## On the formation energy, Young's modulus, minimum optical phonon frequency and Poisson's ratio of crystals that contain antimony

For 8 crystals that contain antimony, the formation energy, Young's modulus, minimum optical phonon frequency and Poisson's ratio were calculated with PET-OMat-S+D3(BJ) using UPET 0.3.1, and the results are given in the following table.

```
crystal       structure  formation energy (eV/atom)  Young's modulus (GPa)  min. optical phonon at Γ (cm⁻¹)  Poisson's ratio
Sb4Te5Se           P2/m                     −0.1597                     39                            44.48             0.27
BiSbSe2I2        Pmn2_1                     −0.5263                     27                            24.91             0.29
Sb4Te3Se3            Pm                     −0.1675                     29                            13.98             0.32
GaInSb2          Pmc2_1                     −0.0471                     57                            25.97             0.29
B4Sb2AsP          I-42m                      0.1562                    234                           165.48             0.17
CsMgSb           P4/nmm                     −0.5834                     31                            53.75             0.25
Ga2In2Sb3As          Cm                     −0.0874                     62                            32.34             0.29
AlGaIn2Sb3As       Amm2                     −0.0817                     62                            29.71             0.29
```

No crystal in the table exceeded B4Sb2AsP in formation energy (0.1562 eV/atom), and none fell below CsMgSb (−0.5834 eV/atom). A higher Young's modulus was usually found in the crystals whose formation energy was higher. This tendency did not hold for GaInSb2 and Ga2In2Sb3As. Although GaInSb2 had the higher formation energy (−0.0471 eV/atom against −0.0874 eV/atom), its Young's modulus of 57 GPa was lower than the 62 GPa of Ga2In2Sb3As. Averaged over the 3 crystals that contain arsenic, the formation energy was −0.0043 eV/atom, and over the remaining ones −0.2968 eV/atom.